**A comparison of elastic constant C11, elastic constant C33 and band gap across crystals of space group R3m that contain selenium**

Calculations with PBEsol in VASP 6.6.1 provide the elastic constant C11, elastic constant C33 and band gap of the 13 crystals of space group R3m that contain selenium shown in the table below.

```
crystal      C11 (GPa)  C33 (GPa)  band gap (eV)
Cd3HgSe3S        79.56         83            0.2
Cd5Te2SeS2       73.30         81            0.0
GePbSeS          96.57         68            0.2
Cd2TeSe          69.73         74            0.1
CdPb3Te2Se2      77.77         71            0.5
Zn5TeSeS3       111.50        130            0.2
Mg2TeSe          62.74         67            1.7
MgZn3Se2S2      108.20        117            1.5
ZnHgSe2          83.21        100            0.0
Zn4CdTe2Se3      85.05        103            0.0
Hg5Te2Se3        69.64         76            0.0
ZnBe3SeS3       155.39        188            1.4
LiAsSe2          98.80         95            0.5
```

ZnBe3SeS3 stands at the upper end of the range, with an elastic constant C11 of 155.39 GPa, and Mg2TeSe at the lower end, with 62.74 GPa. As a rule, though with some exceptions, the crystals with a higher elastic constant C11 are also those with a higher elastic constant C33. One departure concerns GePbSeS and Cd5Te2SeS2. With an elastic constant C11 of 96.57 GPa, GePbSeS exceeds Cd5Te2SeS2 (73.30 GPa), while its elastic constant C33, at 68 GPa, is lower than that of Cd5Te2SeS2, at 81 GPa. Of the crystals in the table, 5 contain zinc. Their mean elastic constant C11 is 108.67 GPa, while that of the remaining crystals is 78.51 GPa. These calculations leave open whether each crystal can be prepared. Some of the structures considered are known only on paper.